For 13 crystals of space group I-4m2 that contain oxygen, the formation energy, band gap and mean nearest-neighbour distance were calculated with PBE using the unnamed code. The results are collected in the following table.

| crystal | formation energy (eV/atom) | band gap (eV) | mean nearest-neighbour distance (Å) |
|---|---|---|---|
| GdErV2O8 | -2.944 | 0.00 | 1.82 |
| HfTiSi2O8 | -2.935 | 2.52 | 1.71 |
| NaLaTa2O7 | -2.921 | 2.34 | 2.05 |
| TiNbO4 | -2.766 | 0.00 | 2.01 |
| HfSi2GeO8 | -2.426 | 1.31 | 1.71 |
| LuNbGe2O8 | -2.270 | 2.90 | 1.83 |
| TaFeO4 | -2.165 | 1.10 | 1.99 |
| NbFeO4 | -2.049 | 0.81 | 1.98 |
| VFeO4 | -1.781 | 0.00 | 1.89 |
| YAgSO | -1.525 | 0.00 | 2.49 |
| LaAgSO | -1.516 | 0.34 | 2.57 |
| LuAgSO | -1.464 | 0.00 | 2.46 |
| ScAgSO | -1.392 | 0.29 | 2.35 |

Of all crystals listed, ScAgSO shows the highest formation energy (-1.392 eV/atom). At the other end of the range stands GdErV2O8, with -2.944 eV/atom. The data suggest that formation energy and mean nearest-neighbour distance are linked, in the sense that a larger mean nearest-neighbour distance is mostly found together with a higher formation energy. The trend does not hold for all pairs. The formation energy of VFeO4 is higher than that of NaLaTa2O7 (-1.781 eV/atom against -2.921 eV/atom), but its mean nearest-neighbour distance is smaller (1.89 Å against 2.05 Å). The comparison between LuNbGe2O8 and TiNbO4 yields an additional exception, since LuNbGe2O8 combines the higher formation energy (-2.270 eV/atom versus -2.766 eV/atom) with a mean nearest-neighbour distance that is smaller than that of TiNbO4 (1.83 Å versus 2.01 Å). A comparison of group means shows that the 4 crystals that contain sulfur average -1.474 eV/atom in formation energy, and the others -2.473 eV/atom. The formation energy decreases monotonically in the series VFeO4 -1.781 eV/atom, NbFeO4 -2.049 eV/atom, TaFeO4 -2.165 eV/atom, where only one element changes, moving down a group. Band gaps calculated with PBE are usually smaller than measured ones.